The mean nearest-neighbour distance and shear modulus of 13 crystals of space group Pm are given in the table below. None of these values is measured: each was calculated with PET-OMat-S+D3(BJ) in UPET.

| crystal | mean nearest-neighbour distance (Å) | shear modulus (GPa) |
|---|---|---|
| Sc6AlInN8 | 2.1947 | 139.9 |
| YAlGa2N4 | 1.9479 | 63.4 |
| Al3Ga2InP6 | 2.3703 | 44.5 |
| Al4Ga3InAs2P6 | 2.3764 | 43.1 |
| W3MoTe2Se4S2 | 2.5033 | 35.8 |
| Al4SbAsP2 | 2.4116 | 35.5 |
| W3MoTe3Se4S | 2.5506 | 32.8 |
| W3MoTe2SeS5 | 2.4646 | 31.6 |
| MnCdCu4Si2Se8 | 2.3540 | 23.4 |
| Zn4Te2SeS | 2.4430 | 22.5 |
| Bi4SbAs3Te6Se6 | 2.8849 | 20.6 |
| Bi2SbAsTe3Se3 | 2.8880 | 19.7 |
| Mn2Cd4Te3Se3 | 2.6373 | 11.9 |

- The shear modulus ranges from 11.9 GPa for Mn2Cd4Te3Se3 up to 139.9 GPa for Sc6AlInN8.
- The data suggest that the shear modulus tends to decrease as the mean nearest-neighbour distance increases, even if not every crystal follows this.
- W3MoTe2Se4S2 goes against this. Its mean nearest-neighbour distance is larger than that of MnCdCu4Si2Se8 (2.5033 Å against 2.3540 Å), yet its shear modulus is higher (35.8 GPa against 23.4 GPa).
- Taking the 3 crystals that contain indium on their own gives a mean shear modulus of 75.8 GPa, while the rest of the table averages 29.7 GPa.

Whether each of these crystals can be made is not something this type of calculation can show, and some of them exist only on paper.